The effective electron mass, minimum direct gap and mean nearest-neighbour distance of 12 crystals that contain selenium were calculated with r2SCAN+D4 in the unnamed code and are tabulated below. The mean atomic mass follows directly from the composition and is not a result of the calculations.

| crystal | electron mass (mₑ) | mean atomic mass (u) | minimum direct gap (eV) | mean nearest-neighbour distance (Å) |
|---|---|---|---|---|
| Ga4TeSe2S (P3m1) | 0.172 | 74.56 | 1.1 | 2.452 |
| Mg5ZnSe6 (R3) | 0.210 | 55.06 | 3.1 | 2.516 |
| GaInSe2 (P6_3mc) | 0.131 | 85.62 | 1.0 | 2.556 |
| MgSbSe3 (R-3) | 0.522 | 76.60 | 1.6 | 2.547 |
| Al4Se3S (P3m1) | 0.739 | 47.11 | 2.7 | 2.411 |
| Cd5SeS4 (R3m) | 0.140 | 76.93 | 1.2 | 2.544 |
| Bi4SeS5 (Pm) | 0.217 | 107.52 | 1.0 | 2.780 |
| MgAlGaSe4 (I-4) | 0.243 | 62.41 | 3.0 | 2.422 |
| LiH3Se3C (Pna2_1) | 4.458 | 32.36 | 2.3 | 1.597 |
| Ba4Cu2Se3O3 (Cm) | 0.549 | 80.11 | 0.5 | 2.338 |
| In2SeS (P-6m2) | 0.156 | 85.17 | 1.0 | 2.584 |
| GaInSeS (P-6m2) | 0.181 | 73.89 | 1.2 | 2.495 |

Among these crystals the minimum direct gap is largest for Mg5ZnSe6 (3.1 eV) and smallest for Ba4Cu2Se3O3 (0.5 eV). A higher mean atomic mass tends to go with a smaller minimum direct gap. Mg5ZnSe6 departs from this: its mean atomic mass is higher than that of LiH3Se3C (55.06 u against 32.36 u), yet its minimum direct gap is larger (3.1 eV against 2.3 eV). The comparison of GaInSe2 with Ba4Cu2Se3O3 also runs counter to the tendency. The mean atomic mass of GaInSe2 is higher (85.62 u against 80.11 u), while its minimum direct gap (1.0 eV) is larger than that of Ba4Cu2Se3O3 (0.5 eV). The 3 crystals that contain magnesium have a mean minimum direct gap of 2.6 eV, the others one of 1.3 eV.